### Table of formation energy, band gap and volume per atom for crystals of four elements

Listed below are 18 crystals of four elements with their formation energy, band gap and volume per atom, as calculated with HSE06 in VASP.

| crystal | formation energy (eV/atom) | band gap (eV) | volume per atom (Å³) |
|---|---|---|---|
| MgAg2SnTe4 (Aem2) | -0.43 | 0.8 | 33.753 |
| InAgTeSe (Pc) | -0.47 | 0.7 | 31.170 |
| Cd4Te2SeS (Cm) | -0.64 | 1.3 | 31.103 |
| Cd4TeSeS2 (Cm) | -0.68 | 1.3 | 28.683 |
| Ga4InSb4P (I-4) | -0.26 | 0.9 | 27.965 |
| ZnCd3Se3S (Amm2) | -0.76 | 1.5 | 26.586 |
| Zn4CdSe3S2 (I-4m2) | -0.85 | 2.3 | 22.861 |
| Cu3AgSb4S8 (Pm) | -0.28 | 1.6 | 21.662 |
| Ti4PdPt3Ge4 (P-43m) | -0.97 | 1.4 | 17.305 |
| Ba2ScRuO6 (Fm-3m) | -2.63 | 1.9 | 13.375 |
| SiGeN2O (Cc) | -1.23 | 5.6 | 12.812 |
| Mg2HgC3N6 (C2/m) | -0.27 | 2.7 | 11.913 |
| YAlIn2N4 (Cmmm) | -0.58 | 1.5 | 11.889 |
| Sc2GaInN4 (P4mm) | -0.98 | 1.4 | 11.252 |
| Sc2GaInN4 (P2/m) | -0.97 | 2.8 | 11.189 |
| V2GaInO8 (P-1) | -2.12 | 3.7 | 10.872 |
| GaSiCN (P3m1) | -0.49 | 4.2 | 10.709 |
| TaNb3Ga4O16 (C2) | -2.49 | 4.8 | 10.582 |

Of the crystals listed, MgAg2SnTe4 had the largest volume per atom, 33.753 Å³, and TaNb3Ga4O16 had the smallest volume per atom, 10.582 Å³. A larger band gap mostly went together with a smaller volume per atom. An exception was Zn4CdSe3S2: its band gap of 2.3 eV was larger than the 1.4 eV of Sc2GaInN4 (P4mm), yet its volume per atom, 22.861 Å³, was larger than that of Sc2GaInN4 (P4mm), 11.252 Å³. Some of these crystals exist only on paper, and calculations of this kind did not show whether all of them can be made.